## Sheets that contain mercury: mean nearest-neighbour distance and band gap

Table contents: mean nearest-neighbour distance and band gap of 6 sheets that contain mercury, from r2SCAN calculations performed with GPAW.

| crystal | mean nearest-neighbour distance (Å) | band gap (eV) |
|---|---|---|
| HgBr2 | 2.664 | 2.587 |
| HgGeBr6 | 2.542 | 1.788 |
| HgSnSe2 | 2.611 | 1.661 |
| HgSnTeSe | 2.696 | 1.310 |
| HgPbSe2 | 2.708 | 0.641 |
| HgSnS2 | 2.561 | 0.624 |

The data give no consistent trend linking band gap to mean nearest-neighbour distance.